I run LDA calculations in SIESTA for 8 crystals that contain zirconium, and the table shows the resulting minimum direct gap and effective electron mass. Before these calculations, PBEsol serves to relax the crystal structures. I include the mean atomic mass for comparison, but it comes straight from the formula, not from the calculations.

```
crystal,structure,minimum direct gap (eV),electron mass (mₑ),mean atomic mass (u)
ZrGeO4,P-4m2,0.93,0.25,37.98
ZrHfSiO6,P2,4.78,0.58,43.75
BaZr2PbO6,Pmm2,3.44,0.65,62.30
ZrTiO4,I4_1/a,3.23,1.86,33.85
Ca2ZrGeO6,Amm2,3.10,0.42,34.00
Zr2HfSnS8,I-4,0.96,0.48,61.34
ZrHf3O8,P-42m,4.35,0.82,62.89
Sr2ZrSnO6,Amm2,2.75,0.32,48.12
```

ZrTiO4 has the largest effective electron mass in the table, 1.86 mₑ, and ZrGeO4 the smallest, 0.25 mₑ. As a rule, though not a strict one, a crystal with a larger minimum direct gap also has a larger effective electron mass. ZrHfSiO6 and ZrTiO4 go against this: ZrHfSiO6 has the larger minimum direct gap (4.78 eV against 3.23 eV), yet its effective electron mass is smaller, 0.58 mₑ against 1.86 mₑ.